Point defects in crystals that contain tungsten: calculated change in volume per atom and distance to the site's neighbours

For 14 point defects in crystals that contain tungsten, the change in volume per atom and distance to the site's neighbours were calculated with PBEsol using the unnamed plane-wave code, and the values are given below.

| crystal | crystal structure | defect | change in volume (%) | mean distance to neighbours (Å) |
|---|---|---|---|---|
| VWN2 | Imm2 | Mn-doped, cell of 32 atoms | 0.22 | 2.17 |
| W3Mo2 | I4/mmm | Ti-doped, cell of 25 atoms | -0.17 | 2.72 |
| Nb2W2CN3 | Pm | Ti-doped, cell of 24 atoms | -0.39 | 2.20 |
| ZnWO4 | P2/c | Ti-doped, cell of 24 atoms | -1.04 | 1.98 |
| W | Pm-3n | 6.25% Ti | -0.18 | 2.92 |
| Ta2W3Si8Ge2 | Fmm2 | 25% Ga | 0.07 | 2.67 |
| RuWSi | P-62m | Ge-doped, cell of 27 atoms | 0.57 | 2.38 |
| Ru6WMo | P-6m2 | Ni-doped, cell of 24 atoms | -0.78 | 2.68 |
| W3Si5Ge | Fmm2 | 6.67% In | 2.36 | 2.71 |
| W2MoN3 | P-6m2 | O-doped, +2% biaxial strain in the (0001) plane, cell of 24 atoms | 0.72 | 2.28 |
| WSi2 | P6_222 | 5.56% S | 0.73 | 2.64 |
| WN | WC type | 12.5% La | 7.51 | 2.41 |
| W2Mo3Si3 | Ibam | 16.7% Bi | 6.34 | 2.71 |
| Zr3WMo2N6 | R3 | 11.1% Hf | -0.17 | 2.25 |

No consistent trend of the distance to the site's neighbours with the change in volume per atom could be identified in the table. Of all entries, W with 6.25% Ti has the largest distance to the site's neighbours, at 2.92 Å, while Ti-doped ZnWO4 has the smallest, at 1.98 Å. For the 5 entries that contain nitrogen, the mean distance to the site's neighbours comes to 2.26 Å. The other entries give a mean of 2.60 Å.